Calculations with PET-OMAD-S in UPET supplied the Young's modulus and Debye temperature shown here for 13 crystals that contain lead.

```
crystal            structure  Young's modulus (GPa)  elastic Debye temperature (K)
Si7PbC8                  R3m                    341                            813
Sc3PbS4                Pm-3m                     99                            340
MgPb2TeSe2              Immm                     66                            207
CdPbSe2               P4/mmm                     66                            204
SnPb4S5                 Immm                     66                            211
WMoPb2O8                 I-4                     65                            241
Pb5Se3S2                C2/m                     61                            188
BaPbF4                P4/mmm                     50                            215
Li7Pb2                  Cmmm                     44                            246
SiPb3S8                 R-3m                     43                            205
Ge2SnPb2                 R3m                     32                            136
YPb3              Cu3Au type                     25                            101
CsPbBr3     cubic perovskite                     20                            121
```

Si7PbC8 has the highest Young's modulus in the table, at 341 GPa, and CsPbBr3 the lowest, at 20 GPa. Crystals with a higher Young's modulus mostly have a higher Debye temperature as well, though not without exceptions. Consider CdPbSe2 and Li7Pb2. Although the Young's modulus of CdPbSe2 is higher (66 GPa against 44 GPa), its Debye temperature is lower: 204 K against 246 K.